## Calculated transverse speed of sound, density of states near the Fermi level and formation energy for crystals that contain niobium

What follows is a table of 20 crystals that contain niobium. For each, the transverse speed of sound, density of states near the Fermi level and formation energy come from calculations with PBEsol, carried out in GPAW.

| crystal | structure | transverse speed of sound (km/s) | DOS within 0.2 eV of the Fermi level (states/eV per atom) | formation energy (eV/atom) |
|---|---|---|---|---|
| NbV | CsCl type | 1.69 | 1.8 | 0.052 |
| NbW | CsCl type | 2.50 | 0.6 | −0.049 |
| TaNbW2 | Pmmm | 2.26 | 0.7 | −0.061 |
| NbWMo2 | Cmmm | 3.10 | 0.5 | −0.063 |
| Nb3Mo | Fm-3m | 2.03 | 1.0 | −0.063 |
| NbMo2 | P-3m1 | 3.25 | 0.5 | −0.091 |
| NbGe | rock salt | 2.71 | 0.7 | −0.155 |
| NbWSiC | P3m1 | 3.14 | 0.7 | −0.209 |
| NbSiBi | P4/nmm | 3.05 | 0.3 | −0.296 |
| TaNbGa6 | P4/mmm | 3.21 | 0.2 | −0.308 |
| NbAlCo2 | P4/mmm | 3.56 | 0.7 | −0.376 |
| NbGe2 | I4/mmm | 3.89 | 0.3 | −0.383 |
| NbSi | Cmmm | 3.47 | 0.5 | −0.405 |
| NbSi2 | I4/mmm | 4.98 | 0.3 | −0.557 |
| TaNbC | P3m1 | 3.29 | 0.3 | −0.613 |
| TaNb2C3 | P-3m1 | 4.70 | 0.3 | −0.661 |
| Ta2NbC3 | P-3m1 | 4.24 | 0.3 | −0.668 |
| ZrNbC2 | P4/mmm | 5.23 | 0.3 | −0.793 |
| Ti2TaNbC4 | P4/mmm | 5.19 | 0.3 | −0.829 |
| Ta2NbP3 | P-62m | 3.66 | 0.2 | −1.051 |

- The formation energy and the transverse speed of sound are broadly linked in an inverse way, in that crystals with a higher formation energy mostly show a lower transverse speed of sound.
- The tendency does not hold everywhere. Compared with Ta2NbP3, NbSi2 has a higher formation energy (−0.557 eV/atom against −1.051 eV/atom) but a higher transverse speed of sound (4.98 km/s against 3.66 km/s).
- Likewise, when NbMo2 is compared with NbSiBi, the formation energy is higher for NbMo2 (−0.091 eV/atom, against −0.296 eV/atom for NbSiBi), but the transverse speed of sound of NbMo2 is higher than that of NbSiBi, with 3.25 km/s against 3.05 km/s.
- The highest transverse speed of sound belongs to ZrNbC2 (5.23 km/s), while NbV has the lowest (1.69 km/s).
- The 6 crystals that contain carbon have a mean transverse speed of sound of 4.30 km/s, while the rest average 3.10 km/s.